**Crystals of space group R-3c: band gaps**

For 9 crystals of space group R-3c, the band gaps given below were calculated with LDA, using FLEUR MaX-R8.1. These calculations used structures relaxed in advance with PBEsol. The mean atomic mass is not a result of the calculations. It follows from the chemical formula.

| crystal | mean atomic mass (u) | band gap (eV) |
|---|---|---|
| ScF3 | 25.49 | 6.163 |
| Sc2O3 | 27.58 | 4.119 |
| GaF3 | 31.68 | 4.858 |
| Fe2O3 | 31.94 | 0.000 |
| AlCl3 | 33.33 | 3.259 |
| Ga2O3 | 37.49 | 2.662 |
| NbCuO3 | 40.89 | 0.366 |
| Ga2S3 | 47.13 | 0.419 |
| ZrCdS3 | 59.96 | 0.853 |

Of the crystals listed, ScF3 has the largest band gap (6.163 eV) and Fe2O3 the smallest (0.000 eV). Crystals with a higher mean atomic mass generally have a smaller band gap. ZrCdS3 and Fe2O3 are one exception. ZrCdS3 has the higher mean atomic mass of the two, 59.96 u compared with 31.94 u, while its band gap, 0.853 eV, is larger than that of Fe2O3, 0.000 eV.

LDA generally underestimates band gaps relative to experiment.